Here we report calculated c-axis thermal expansion coefficient at 300 K and elastic constant C11 for 8 crystals of space group R-3m. All values come from PBEsol calculations run in VASP 6.6.1.

<table>
<tr><th>crystal</th><th>c-axis thermal expansion coefficient at 300 K (×10⁻⁶/K)</th><th>C11 (GPa)</th></tr>
<tr><td>Ca2NCl</td><td>18.58</td><td>134.6</td></tr>
<tr><td>NaInSe2</td><td>27.24</td><td>88.2</td></tr>
<tr><td>Sc2GaInN4</td><td>10.28</td><td>388.8</td></tr>
<tr><td>K4ZnP2</td><td>10.89</td><td>33.4</td></tr>
<tr><td>TaNbC2</td><td>5.19</td><td>620.8</td></tr>
<tr><td>YScIn2N4</td><td>10.17</td><td>352.1</td></tr>
<tr><td>LuTlTe2</td><td>24.58</td><td>65.1</td></tr>
<tr><td>As</td><td>22.13</td><td>145.5</td></tr>
</table>

As a rule, though not a strict one, the elastic constant C11 decreases as the c-axis thermal expansion coefficient at 300 K increases. Compare NaInSe2 and K4ZnP2. NaInSe2 has the larger c-axis thermal expansion coefficient at 300 K, 27.24 ×10⁻⁶/K against 10.89 ×10⁻⁶/K, yet the elastic constant C11 of NaInSe2, at 88.2 GPa, is higher than the 33.4 GPa of K4ZnP2. TaNbC2 has the highest elastic constant C11 in the table, at 620.8 GPa, and K4ZnP2 has the lowest elastic constant C11, at 33.4 GPa.